Values of lattice parameter c and minimum optical phonon frequency obtained for crystals of space group P3m1 that contain hydrogen

Using VASP with PBE, the lattice parameter c and minimum optical phonon frequency were computed for 9 crystals of space group P3m1 that contain hydrogen. The table below summarises the results.

```
crystal,c (Å),min. optical phonon at Γ (cm⁻¹)
CaGaSiH,4.77,147
CaGaGeH,4.79,135
CaGaSnH,4.97,118
SrGaSiH,5.00,120
SrGaGeH,5.02,109
SrGaSnH,5.18,97
BaAlSiH,5.21,137
BaGaGeH,5.23,96
BaGaSnH,5.38,86
```

The largest lattice parameter c in the table was that of BaGaSnH (5.38 Å), and the smallest was that of CaGaSiH (4.77 Å). A lower minimum optical phonon frequency was usually found in the crystals whose lattice parameter c was larger. This tendency did not hold for BaAlSiH and CaGaSnH. Although BaAlSiH had the larger lattice parameter c (5.21 Å against 4.97 Å), its minimum optical phonon frequency of 137 cm⁻¹ was higher than the 118 cm⁻¹ of CaGaSnH. For the 3 crystals in the table that contain calcium, the lattice parameter c averaged 4.84 Å. The remaining crystals averaged 5.17 Å.